**The density of states near the Fermi level, work function and surface energy of films with (10-11) faces**

None of the numbers below were measured. The density of states near the Fermi level, work function and surface energy of these 16 films with (10-11) faces were calculated with PBE in the unnamed plane-wave code.

| crystal | crystal structure | film | DOS within 0.2 eV of the Fermi level (states/eV per atom) | work function (eV) | surface energy (J/m²) |
|---|---|---|---|---|---|
| GeSb2Se4(10-11) | R-3m | 3.5 Å | 0.359 | 4.8 | 0.233 |
| NaHg2(10-11) | P6/mmm | 10.7 Å | 0.379 | 3.3 | 0.241 |
| Sn4As3(10-11) | R-3m | 10.7 Å | 0.363 | 4.4 | 0.440 |
| PtAs2(10-11) | P-3m1 | 10.5 Å | 0.423 | 4.6 | 0.480 |
| Pt3Te4(10-11) | R-3m | 10.4 Å | 0.525 | 4.8 | 0.684 |
| CuAu4(10-11) | R-3m | 10.1 Å | 0.327 | 5.0 | 0.913 |
| ZrCo6Ge6(10-11) | P6/mmm | 11.5 Å | 0.691 | 4.8 | 1.485 |
| TiCo6Ge6(10-11) | P6/mmm | 11.4 Å | 0.740 | 4.8 | 1.499 |
| NiPd(10-11) | R-3m | 7.0 Å | 1.698 | 4.9 | 1.543 |
| Zr(10-11) | hcp | 19.7 Å | 1.252 | 3.8 | 1.568 |
| FeCu4(10-11) | R-3m | 8.8 Å | 0.538 | 4.5 | 1.678 |
| Ni6MoSi6(10-11) | P6/mmm | 11.0 Å | 0.629 | 4.9 | 1.762 |
| Ni4Pd(10-11) | R-3m | 8.9 Å | 1.617 | 4.8 | 1.863 |
| Ni2Cu3(10-11) | R-3m | 4.4 Å | 0.963 | 4.8 | 1.883 |
| Co6MoSi6(10-11) | P6/mmm | 3.7 Å | 1.101 | 4.8 | 1.973 |
| Os(10-11) | hcp | 12.5 Å | 0.851 | 5.2 | 3.501 |

The surface energy generally follows the density of states near the Fermi level. Crystals with a higher density of states near the Fermi level mostly show a higher surface energy, even if not all of them do. The trend does not hold for NiPd(10-11) and Os(10-11). With 1.698 states/eV per atom against 0.851 states/eV per atom, NiPd(10-11) is the one whose density of states near the Fermi level is higher, but its surface energy is lower (1.543 J/m² against 3.501 J/m²). Os(10-11) has the highest surface energy in the table, at 3.501 J/m², and GeSb2Se4(10-11) the lowest, at 0.233 J/m².